## Change in volume per atom, distance to the site's neighbours and density of states near the Fermi level of point defects in crystals that contain silver

Let's start with the table. It has 12 point defects in crystals that contain silver, and the change in volume per atom, distance to the site's neighbours and density of states near the Fermi level for each come from calculations with r2SCAN in VASP.

```
crystal     crystal structure                      defect  change in volume (%)  mean distance to neighbours (Å)  DOS within 0.4 eV of the Fermi level (states/eV per atom)
MgAgSb           half-Heusler  Ge-doped, cell of 24 atoms                  -2.1                            2.709                                                      0.133
Ag                        fcc                    12.5% Pt                  -2.1                            2.882                                                      0.245
CdAg                CsCl type                    6.25% Li                  -0.5                            2.888                                                      0.250
AgBF5                    P4/n                       10% O                  -1.6                            1.961                                                      0.251
Ag3Au              Cu3Au type  Zn-doped, cell of 32 atoms                  -0.5                            2.875                                                      0.262
Mg2Cd3Ag3               P-6m2  In-doped, cell of 24 atoms                   0.8                            3.022                                                      0.265
Al3CuAg                  P3m1  Pb-doped, cell of 30 atoms                   3.2                            3.075                                                      0.270
CuAg2Sn                  Pmmn                      25% In                  -0.6                            2.904                                                      0.272
InAg3                    C2/m                    16.7% Pb                   1.6                            3.119                                                      0.272
AgAuPd4Sn4                 Pm                      25% Sb                   0.8                            2.917                                                      0.302
Hf2Ag                  I4/mmm                    5.56% Sc                   0.1                            3.090                                                      0.432
Ti2Ag                  I4/mmm  Pt-doped, cell of 27 atoms                  -0.8                            2.888                                                      0.649
```

Now compare change in volume per atom with distance to the site's neighbours: crystals with a larger change in volume per atom mostly have a larger distance to the site's neighbours too. Not every crystal fits, though. Zn-doped Ag3Au has a change in volume per atom of -0.5 % against -0.8 % for Pt-doped Ti2Ag, but its distance to the site's neighbours, at 2.875 Å, is smaller than the 2.888 Å of Pt-doped Ti2Ag. Among these crystals, InAg3 with 16.7% Pb has the largest distance to the site's neighbours, 3.119 Å, while AgBF5 with 10% O has the smallest, 1.961 Å.